Using SIESTA, we computed the density of states near the Fermi level, maximum zone-centre phonon frequency without LO shift, band gap and transverse speed of sound of 7 crystals that contain strontium at the LDA level. The results are listed in the table.

\begin{tabular}{lrrrrr}
\hline
crystal & structure & DOS within 0.2 eV of the Fermi level (states/eV per atom) & max. phonon at Γ, no LO shift (cm⁻¹) & band gap (eV) & transverse speed of sound (km/s) \\
\hline
SrGeS3 & cubic perovskite & 0.480 & 302.96 & 0.0 & 2.9 \\
Sr2TiIrO6 & P4/mmm & 0.359 & 829.43 & 0.0 & 3.8 \\
BaSrNb2O6 & P4/mmm & 0.237 & 691.18 & 0.0 & 4.0 \\
SrNbO3 & cubic perovskite & 0.227 & 662.31 & 0.0 & 4.0 \\
SrSi2 & R-3m & 0.188 & 442.32 & 0.0 & 3.4 \\
Sr2TiNbO6 & P4/mmm & 0.180 & 785.51 & 0.0 & 4.5 \\
SrAgO2 & P4/mmm & 0.158 & 595.65 & 0.0 & 3.1 \\
\hline
\end{tabular}

- The transverse speed of sound ranges from 2.9 km/s for SrGeS3 to 4.5 km/s for Sr2TiNbO6.
- In general, the transverse speed of sound increases with the maximum zone-centre phonon frequency without LO shift, so that a higher maximum zone-centre phonon frequency without LO shift mostly goes along with a higher transverse speed of sound.
- For Sr2TiIrO6 and BaSrNb2O6 the trend is reversed: Sr2TiIrO6 has the higher maximum zone-centre phonon frequency without LO shift of the two (829.43 cm⁻¹ against 691.18 cm⁻¹), while its transverse speed of sound is lower (3.8 km/s against 4.0 km/s).